Computed electron affinity, minimum direct gap and ionisation energy, films that contain potassium

Below are calculated values of electron affinity, minimum direct gap and ionisation energy for 6 films that contain potassium. All calculations used PBEsol in CP2K. The crystal structures were relaxed beforehand with a different method, r2SCAN.

| crystal | crystal structure | film | electron affinity (eV) | minimum direct gap (eV) | ionisation energy (eV) |
|---|---|---|---|---|---|
| CsKF2(110) | P4/mmm | 5.7 Å | 0.65 | 4.48 | 5.14 |
| RbK2Cl3(010) | Immm | 6.4 Å | 1.25 | 4.87 | 6.12 |
| KClO3(010) | P2_1/m | 11.2 Å | 1.58 | 5.12 | 6.69 |
| KLaTiO4(100) | P4/nmm | 7.6 Å | 1.59 | 2.99 | 4.56 |
| KSeCN(010) | Pbcm | 16.7 Å | 1.89 | 3.62 | 5.49 |
| KLuS2(11-20) | R-3m | 4.0 Å | 2.41 | 2.88 | 5.29 |

The minimum direct gap and the electron affinity tend to move in opposite directions. Where the minimum direct gap is larger, the electron affinity is mostly smaller. Compare KClO3(010) and CsKF2(110). The minimum direct gap is 5.12 eV for KClO3(010) and 4.48 eV for CsKF2(110), and the electron affinity is 1.58 eV for KClO3(010) and 0.65 eV for CsKF2(110). The crystal with the larger minimum direct gap thus has the larger electron affinity, against the tendency. The minimum direct gap ranges from 2.88 eV for KLuS2(11-20) to 5.12 eV for KClO3(010).